Calculations with G0W0@LDA in ABINIT 10.8.3 supplied the band gaps for the 15 crystals that contain selenium listed here. All structures entered the calculations already relaxed, the relaxation having been done with PBE+D3(BJ). The column for mean atomic mass stands apart from the others, since it is obtained from the formula alone.

| crystal | structure | band gap (eV) | mean atomic mass (u) |
|---|---|---|---|
| Mo2TeSe3 | P3m1 | 0.899 | 92.74 |
| Zr2SeS3 | P3m1 | 0.852 | 59.60 |
| SnSeS | P3m1 | 1.149 | 76.58 |
| SnSe2 | P6_3mc | 0.457 | 92.22 |
| ZnSe | P4/nmm | 2.358 | 72.18 |
| InSe | C2/m | 0.972 | 96.90 |
| ZrSeS | P3m1 | 0.903 | 67.42 |
| W2Te3Se | P3m1 | 0.940 | 138.24 |
| WMoSe4 | P-6m2 | 1.077 | 99.28 |
| WSe2 | P6_3/mmc | 1.235 | 113.93 |
| WSeS | P-6m2 | 1.230 | 98.29 |
| Sn2Se3S | Pm | 0.880 | 84.40 |
| HfSnSe4 | P-3m1 | 0.628 | 102.18 |
| ZrSnSeS3 | P3m1 | 0.783 | 64.18 |
| HfSnSe3S | P3m1 | 0.634 | 94.36 |

The band gap ranges from 0.457 eV for SnSe2 to 2.358 eV for ZnSe. Within this set, band gap and mean atomic mass vary without an evident link. A mean band gap of 0.755 eV is found for the 6 entries that contain tin, compared with 1.163 eV for the rest.